## Band gaps of crystals that contain calcium

For this exercise we computed the band gaps of 11 crystals that contain calcium with TPSS, using Quantum ESPRESSO, and collected the results in the following table. Before these calculations, all structures were relaxed with a different method, r2SCAN. Keep in mind that the mean atomic mass needs no calculation at all: the formula alone determines it.

```
crystal     structure  mean atomic mass (u)  band gap (eV)
CaHF           P4/nmm                  20.0           3.14
CaO2           I4/mmm                  24.0           3.24
Ca2OF2           Cmmm                  26.8           3.29
CaSi2            R-3m                  32.1           0.00
CaSi2        fluorite                  32.1           0.00
CaCl2        fluorite                  37.0           5.24
CaCdF4         P4/mmm                  38.1           4.65
BaCaF4         P4/mmm                  42.2           6.86
SrCaSi           Pnma                  51.9           0.46
Ca2LaPC          P4mm                  52.4           0.00
BaCaZrHfO6         Pm                  54.3           3.74
```

A mean band gap of 0.15 eV is found for the 3 crystals that contain silicon, against 3.77 eV for all the others. A plot of the mean atomic mass against the band gap would show the points scattered without a clear trend.